Crystals of four elements, effective hole mass and band gap

We calculated effective hole mass and band gap for 7 crystals of four elements with r2SCAN+rVV10, running VASP. The values follow. All calculations use structures relaxed with PBE+D3(BJ).

| crystal | structure | hole mass (mₑ) | band gap (eV) |
|---|---|---|---|
| GaIn3Te2Se2 | P3m1 | 0.2 | 0.572 |
| GaIn5Te2Se4 | Cm | 0.2 | 0.457 |
| InBi2SbS6 | R3m | 0.6 | 0.837 |
| WMoTeSe3 | Pmn2_1 | 1.0 | 0.788 |
| InB5Sb3N3 | C2 | 0.2 | 0.557 |
| PtSn2SeS5 | Cm | 0.5 | 1.003 |
| Sb2TeSeS | R3m | 0.2 | 0.485 |

At the ends of the band gap range stand GaIn5Te2Se4, with 0.457 eV, and PtSn2SeS5, with 1.003 eV. Crystals with a larger effective hole mass mostly have a larger band gap as well. An exception is WMoTeSe3. Its effective hole mass, 1.0 mₑ, is larger than that of PtSn2SeS5, 0.5 mₑ, but its band gap, 0.788 eV, is smaller than the 1.003 eV of PtSn2SeS5. Split by whether they contain tellurium, the crystals give mean band gaps of 0.576 eV for the 4 that do and 0.799 eV for the others.